Calculated elastic constant C12 and band gap of crystals that contain barium

For 9 crystals that contain barium, the elastic constant C12 and band gap were obtained from PBE+D3 calculations carried out with CP2K, and the results are collected in the following table.

| crystal | C12 (GPa) | band gap (eV) |
|---|---|---|
| BaLi4Se2I2 (P4/mmm) | 22.04 | 1.37 |
| BaHg (CsCl type) | 18.90 | 0.00 |
| BaCa3O (Pm-3m) | 25.31 | 0.00 |
| Ba2Ag2BiP (P-6m2) | 41.51 | 0.00 |
| BaO (rock salt) | 42.92 | 2.03 |
| Ba2S3 (I4_1md) | 2.83 | 1.44 |
| BaSb2 (P6/mmm) | 52.85 | 0.00 |
| Ba2O3 (I4_1md) | 18.46 | 2.86 |
| BaLi2 (P6/mmm) | 6.30 | 0.00 |

Among the crystals in the table, BaSb2 has the highest elastic constant C12, at 52.85 GPa, while Ba2S3 has the lowest, at 2.83 GPa. Within this set, the elastic constant C12 does not follow the band gap in any recognizable way.